Summary of lattice parameters a for crystals of space group R-3m that contain oxygen

The table lists the lattice parameters a of 6 crystals of space group R-3m that contain oxygen, calculated with PBE in the unnamed plane-wave code. The column of mean atomic mass is derived from the chemical formula alone.

```
crystal,a (Å),mean atomic mass (u)
LiAlO2,2.83,16
CoPtO2,2.85,72
CoPdO2,2.86,49
CuCrO2,3.01,37
RhAgO2,3.11,61
YOF,3.82,41
```

The mean atomic mass and the lattice parameter a do not appear to be related in any clear way here. The lattice parameter a is largest for YOF, with 3.82 Å, and smallest for LiAlO2, with 2.83 Å.